The table lists distance to the site's neighbours and maximum atomic spin moment for 7 point defects in crystals that contain aluminium, calculated at the PBEsol level with the unnamed code.

```
crystal     crystal structure                      defect  mean distance to neighbours (Å)  max. spin moment of an atom (μB)
AlIn2Cu3O6               C2/m  Zn-doped, cell of 36 atoms                            2.111                             0.102
Al2Fe6C                P4/mmm  Co-doped, cell of 36 atoms                            1.875                             2.213
YAlO3                    Pnma  Zn-doped, cell of 40 atoms                            2.015                             0.139
AlGa3O6                    Cm                     4.17% N                            1.999                             0.441
SrAl4O7                  C2/c  Cd-doped, cell of 48 atoms                            2.127                             0.186
TiAlCo2               Heusler  Cd-doped, cell of 32 atoms                            2.585                             0.526
Al6Cu5Ir                 Pmmm  Fe-doped, cell of 24 atoms                            2.691                             0.299
```

The maximum atomic spin moment appears unrelated to the distance to the site's neighbours within this set. Averaged over the 4 crystals that contain oxygen, the distance to the site's neighbours is 2.063 Å. The remaining crystals average 2.384 Å.